The mean nearest-neighbour distance, elastic constant C44, longitudinal speed of sound and elastic constant C12 of 10 crystals that contain oxygen were calculated with PBEsol in the unnamed plane-wave code and are gathered in the table that follows. Whether every one of these crystals can be synthesised is not something these calculations reveal, and some are known only as hypothetical structures.

```
crystal     structure  mean nearest-neighbour distance (Å)  C44 (GPa)  longitudinal speed of sound (km/s)  C12 (GPa)
LaBi2ClO4      P4/mmm                                 2.41       12.1                                 3.7         77
MgZnSi2O6          R3                                 1.82       64.6                                 8.6        153
Ba3In2O5F2     I4/mmm                                 2.33       30.4                                 4.8         89
ScInO3           R-3c                                 2.05       63.8                                 6.4        186
SrCaRu2O6      P4/mmm                                 2.10       54.8                                 6.9        130
ScHfTaO6       P4_2nm                                 2.01       96.5                                 6.7        188
Lu2Sn2O7        Fd-3m                                 2.10       89.1                                 6.1        107
Si2Sb2O7        Fd-3m                                 1.91       89.8                                 7.7        154
Ba4PbO5          I4/m                                 2.68       33.1                                 4.4         56
Ba3HfSn2O9      P-3m1                                 2.23      101.2                                 6.2         92
```

The largest mean nearest-neighbour distance in the set belongs to Ba4PbO5 (2.68 Å), and the smallest belongs to MgZnSi2O6 (1.82 Å). On the whole, the longitudinal speed of sound runs against the mean nearest-neighbour distance. Where the mean nearest-neighbour distance is larger, the longitudinal speed of sound is usually lower. Compare SrCaRu2O6 with ScInO3. The former has the larger mean nearest-neighbour distance, 2.10 Å against 2.05 Å, but its longitudinal speed of sound is higher, 6.9 km/s against 6.4 km/s.